## Table of formation energy, density and volume per atom for crystals of space group C2

Calculations with SevenNet-0 in SevenNet 0.13.0 gave formation energy, density and volume per atom for 16 crystals of space group C2. The table collects the results. The mean atomic mass is taken from the formula, not from the calculations.

| crystal | formation energy (eV/atom) | density (g/cm³) | volume per atom (Å³) | mean atomic mass (u) |
|---|---|---|---|---|
| HfSiO4 | -3.11 | 3.206 | 23.4 | 45.10 |
| SiO2 | -2.81 | 1.900 | 17.5 | 20.03 |
| Si3GeO8 | -2.54 | 2.566 | 15.4 | 23.74 |
| Al2GaP3O12 | -2.52 | 2.746 | 13.7 | 22.70 |
| Ti2SnO6 | -2.49 | 2.917 | 19.6 | 34.49 |
| Mg2Zn3CdO6 | -1.78 | 4.798 | 13.1 | 37.76 |
| ZrHfN2 | -1.75 | 10.300 | 12.0 | 74.43 |
| Nb2Ag2N3F3 | -1.13 | 6.138 | 13.5 | 50.06 |
| Ga4N3F3 | -1.08 | 5.653 | 11.1 | 37.79 |
| In4N3F3 | -0.83 | 6.403 | 14.5 | 55.83 |
| Zn3Cd6HgTe8Se2 | -0.48 | 5.666 | 33.0 | 112.50 |
| ZnCd6Hg3Te8Se2 | -0.42 | 6.067 | 34.5 | 126.02 |
| TiVSi2Ge2 | -0.41 | 5.751 | 14.4 | 50.04 |
| Ga2In4As5P | -0.26 | 5.154 | 27.0 | 83.69 |
| Mg10GaBi | -0.04 | 3.140 | 23.0 | 43.48 |
| CoNiCuRh | 0.10 | 9.748 | 12.1 | 71.02 |

In most pairs of crystals, the one with the higher density also has the higher mean atomic mass. Compare Nb2Ag2N3F3 with Ga2In4As5P. The density of Nb2Ag2N3F3 is higher: 6.138 g/cm³ against 5.154 g/cm³. The mean atomic mass of Nb2Ag2N3F3 is lower: 50.06 u against 83.69 u. Ga2In4As5P has the heavier atoms of the two. It is still the less dense one. Its atoms take up more room, at 27.0 Å³ per atom against 13.5 Å³ for Nb2Ag2N3F3. Density is the mean atomic mass divided by the volume per atom, so this explains the difference.